This table contains 11 crystals of space group P4/nmm with their formation energy and maximum atomic spin moment, calculated with PBE+U in VASP. The column for mean atomic mass is computed from the formula alone.

```
crystal    formation energy (eV/atom)  mean atomic mass (u)  max. spin moment of an atom (μB)
EuIr2Pb2                       -0.035                 190.2                              6.74
EuAu3Ge                        -0.518                 163.1                              6.74
EuPt2Bi2                       -0.537                 192.0                              6.75
GdNiIrGe2                      -0.671                 110.7                              6.91
GdPt2SiGe                      -0.981                 129.6                              6.92
NaNi2BiO4                      -1.304                  51.7                              1.74
Ba2NiO3F                       -2.570                  57.2                              1.54
NaLaVO4                        -2.937                  39.5                              0.98
Ba2VO3F                        -3.127                  56.1                              1.87
Sr2VO3F                        -3.158                  41.9                              1.86
Ca2VO3F                        -3.165                  28.3                              1.81
```

Among the crystals listed, formation energy is highest for EuIr2Pb2 and lowest for Ca2VO3F, with -0.035 eV/atom and -3.165 eV/atom respectively. A higher formation energy mostly goes with a higher mean atomic mass. EuIr2Pb2 departs from the tendency relative to EuPt2Bi2: formation energy -0.035 eV/atom against -0.537 eV/atom, mean atomic mass 190.2 u against 192.0 u. Its mean atomic mass is thus lower although its formation energy is higher.